**Calculated values for films that contain nitrogen, ionisation energy and minimum direct gap**

The following table gives calculated ionisation energy and minimum direct gap for 13 films that contain nitrogen. The calculations used PBE and were carried out in VASP.

| crystal | crystal structure | film | ionisation energy (eV) | minimum direct gap (eV) |
|---|---|---|---|---|
| TaNO(001) | P2_1/c | 5.2 Å | 6.41 | 1.87 |
| GaInAsN(11-20) | P3m1 | 5.6 Å | 4.79 | 0.68 |
| Al6GaIn2N9(11-20) | – | 10 Å, Ga at the surface | 5.51 | 1.39 |
| Y2ScInN4(100) | I4/mmm | 4.8 Å | 3.28 | 0.44 |
| In4As2PN(010) | Cm | 6.2 Å | 5.02 | 0.76 |
| Al3PN2(110) | Cmc2_1 | 5.0 Å | 5.85 | 2.05 |
| In2PN(11-20) | P3m1 | 7.8 Å | 5.25 | 0.68 |
| Sr2NF(11-20) | R-3m | 7.6 Å | 2.40 | 0.58 |
| AlN(110) | zinc blende | 6.2 Å | 5.72 | 2.67 |
| GaBPN(11-20) | R3m | 8.0 Å | 5.18 | 0.85 |
| MgSiN2(010) | Pna2_1 | 13.0 Å | 5.47 | 3.17 |
| Sc2AlIn2N5(010) | Imm2 | 6.8 Å | 4.09 | 1.17 |
| AlBPN(11-20) | P3m1 | 9.5 Å | 5.04 | 1.60 |

The largest minimum direct gap in the table belongs to MgSiN2(010), and the smallest minimum direct gap belongs to Y2ScInN4(100). In most rows, a larger minimum direct gap is paired with a higher ionisation energy. Treat this as a tendency, not a rule. Sc2AlIn2N5(010) and In2PN(11-20) go against this tendency. The minimum direct gap of Sc2AlIn2N5(010) (1.17 eV) is larger than that of In2PN(11-20) (0.68 eV), yet its ionisation energy (4.09 eV) is lower than the ionisation energy of In2PN(11-20) (5.25 eV).